We calculated the band gaps for 14 crystals of two elements using r2SCAN in VASP, and the results are gathered in the table. Be aware that the structures were not relaxed with the same method. The relaxation was done earlier with r2SCAN+D3(BJ). Keep in mind that the mean atomic mass is simply worked out from the formula and is not an output of the calculations.

```
crystal    structure  mean atomic mass (u)  band gap (eV)
SnF4            C2/c                    39          4.008
CuS      zinc blende                    48          0.000
In2Se3           R3m                    93          0.000
GeSe2           C2/c                    77          1.330
HfTe2      CdI2 type                   145          0.000
H11C19        P2_1/c                     8          1.378
SnS2           Fd-3m                    61          1.496
GeS2       CdI2 type                    46          0.959
VS4             C2/c                    36          1.030
CuS        rock salt                    48          0.000
In2Te3          R-3m                   122          0.000
GeF4            C2/c                    30          6.549
PtTe            R-3m                   161          0.000
RuO4            C2/c                    33          2.581
```

Among these crystals, 3 contain germanium. Their mean band gap is 2.946 eV, while the rest have a mean band gap of 0.954 eV. Looking down the table, you will see that a smaller band gap mostly comes with a higher mean atomic mass, although not in every case. There are exceptions, SnF4 among them. Its mean atomic mass (39 u) is higher than that of H11C19 (8 u), while its band gap (4.008 eV) is larger than that of H11C19 (1.378 eV).